Computed volume per atom, density of states near the Fermi level and Fermi velocity for a set of crystals that contain hafnium

For each of 9 crystals that contain hafnium, the table gives the volume per atom, density of states near the Fermi level and Fermi velocity as calculated with optB88-vdW in CP2K.

```
crystal  structure  volume per atom (Å³)  DOS within 0.2 eV of the Fermi level (states/eV per atom)  mean Fermi velocity (×10⁵ m/s)
HfTaN2       P-3m1                11.387                                                       0.42                            4.73
HfTaC2        R-3m                11.678                                                       0.28                            7.50
HfTaC2      P4/mmm                11.752                                                       0.27                            8.03
HfB      rock salt                14.125                                                       0.57                            6.64
HfNbSiC        R3m                15.036                                                       0.73                            3.25
Hf2SiC        R-3m                15.645                                                       0.36                            5.77
Hf2C     CdI2 type                16.374                                                       0.65                            3.45
HfAu2       I4/mmm                18.629                                                       0.52                            3.11
Hf2Pd       I4/mmm                19.474                                                       0.64                            4.60
```

The Fermi velocity is highest for HfTaC2 (P4/mmm) and lowest for HfAu2, at 8.03 ×10⁵ m/s and 3.11 ×10⁵ m/s respectively. A higher density of states near the Fermi level mostly goes with a lower Fermi velocity in these crystals. A deviation: HfB has density of states near the Fermi level 0.57 states/eV per atom and Fermi velocity 6.64 ×10⁵ m/s, while HfTaN2 has density of states near the Fermi level 0.42 states/eV per atom and Fermi velocity 4.73 ×10⁵ m/s. Although the density of states near the Fermi level of HfB is higher, its Fermi velocity is higher. The 3 crystals that contain tantalum have a mean Fermi velocity of 6.75 ×10⁵ m/s, the remaining ones 4.47 ×10⁵ m/s.